# Results for crystals that contain oxygen: band gap and effective hole mass

We calculated the band gap and effective hole mass of 6 crystals that contain oxygen with RPBE, running GPAW 26.7.0, and the values are set out in the table below. The atomic positions and cells had been relaxed with PBEsol before the present calculations were made. The mean atomic mass listed in the table followed from the formula alone, not from the calculations.

| crystal | band gap (eV) | mean atomic mass (u) | hole mass (mₑ) |
|---|---|---|---|
| YNbSi2O8 (I-4m2) | 2.8 | 30.5 | 2.5 |
| GaBiO3 (P6_3/mmc) | 1.5 | 65.3 | 1.3 |
| Sc2AlGaO6 (P-6m2) | 3.3 | 28.3 | 1.2 |
| MgCd4O5 (I-4) | 0.4 | 55.4 | 0.3 |
| LuNbSi2O8 (I-4m2) | 2.9 | 37.7 | 3.6 |
| Nb2PbO6 (R3) | 2.8 | 54.3 | 2.1 |

In most cases, a crystal with a higher mean atomic mass than another had a smaller band gap. This did not hold for GaBiO3 and MgCd4O5. The mean atomic mass of GaBiO3 was higher (65.3 u against 55.4 u), while its band gap was larger (1.5 eV against 0.4 eV).

Such calculations left open whether all these crystals could be made. Some of them had never existed except on paper.